The data cover 9 crystals of space group P-4m2. Their formation energy, mean nearest-neighbour distance and density were computed in VASP at the r2SCAN level. The column with the mean atomic mass comes from the formula alone.

```
crystal	formation energy (eV/atom)	mean atomic mass (u)	mean nearest-neighbour distance (Å)	density (g/cm³)
Ti8N5	-1.61	35	2.0538	4.99
SiSn3O8	-1.74	43	1.7833	2.80
Hf4Ti2SiGeO16	-3.36	49	1.8007	6.97
In4SbAsP2	-0.31	90	2.6211	5.21
In3AgP2Te2	-0.35	96	2.6534	5.40
Cd4Te3Se	-0.60	114	2.7808	5.62
TiPt2Mo5	-0.25	115	2.5442	12.23
Hg2TeSe	-0.21	152	2.7398	7.74
Ta5NbSb2	-0.19	155	2.7132	14.04
```

The highest formation energy in the table belongs to Ta5NbSb2, at -0.19 eV/atom. The lowest belongs to Hf4Ti2SiGeO16, at -3.36 eV/atom. The mean atomic mass and the formation energy tend to rise together. Where the mean atomic mass is higher, the formation energy is mostly higher too.

Hf4Ti2SiGeO16 and Ti8N5 form an exception. The mean atomic mass of Hf4Ti2SiGeO16 is 49 u, against 35 u for Ti8N5. The formation energy of Hf4Ti2SiGeO16 is -3.36 eV/atom, which is lower than the -1.61 eV/atom of Ti8N5. Cd4Te3Se is a further exception. Its mean atomic mass is higher than that of In4SbAsP2, at 114 u against 90 u. Its formation energy is nevertheless lower, at -0.60 eV/atom against -0.31 eV/atom. The mean formation energy is -1.74 eV/atom for the 3 crystals that contain titanium. It is -0.57 eV/atom for the remaining crystals.